Listed here are 10 crystals of space group I-42d with their minimum direct gap, density and lattice parameter a, calculated with optB88-vdW in CP2K.

```json
[
  {"crystal": "LiAlS2", "minimum direct gap (eV)": 3.64, "density (g/cm³)": 2.06, "a (Å)": 5.5576},
  {"crystal": "SiS2", "minimum direct gap (eV)": 3.27, "density (g/cm³)": 2.34, "a (Å)": 5.4349},
  {"crystal": "LiAlO2", "minimum direct gap (eV)": 5.42, "density (g/cm³)": 2.68, "a (Å)": 4.4219},
  {"crystal": "GaAlP2", "minimum direct gap (eV)": 1.81, "density (g/cm³)": 3.15, "a (Å)": 5.5073},
  {"crystal": "MgCdS2", "minimum direct gap (eV)": 1.94, "density (g/cm³)": 3.36, "a (Å)": 5.8216},
  {"crystal": "LiAlSe2", "minimum direct gap (eV)": 3.02, "density (g/cm³)": 3.41, "a (Å)": 5.8665},
  {"crystal": "LiAlTe2", "minimum direct gap (eV)": 2.47, "density (g/cm³)": 3.97, "a (Å)": 6.3726},
  {"crystal": "GaAlAs2", "minimum direct gap (eV)": 0.89, "density (g/cm³)": 4.30, "a (Å)": 5.7527},
  {"crystal": "CdGeP2", "minimum direct gap (eV)": 0.48, "density (g/cm³)": 4.36, "a (Å)": 5.8460},
  {"crystal": "CdSiAs2", "minimum direct gap (eV)": 0.26, "density (g/cm³)": 4.80, "a (Å)": 6.0112}
]
```

Where the minimum direct gap is larger, the density is usually lower. LiAlSe2 and GaAlP2 go against this tendency. The minimum direct gap of LiAlSe2 is larger (3.02 eV against 1.81 eV), yet its density is higher (3.41 g/cm³ against 3.15 g/cm³). The density is highest for CdSiAs2 and lowest for LiAlS2.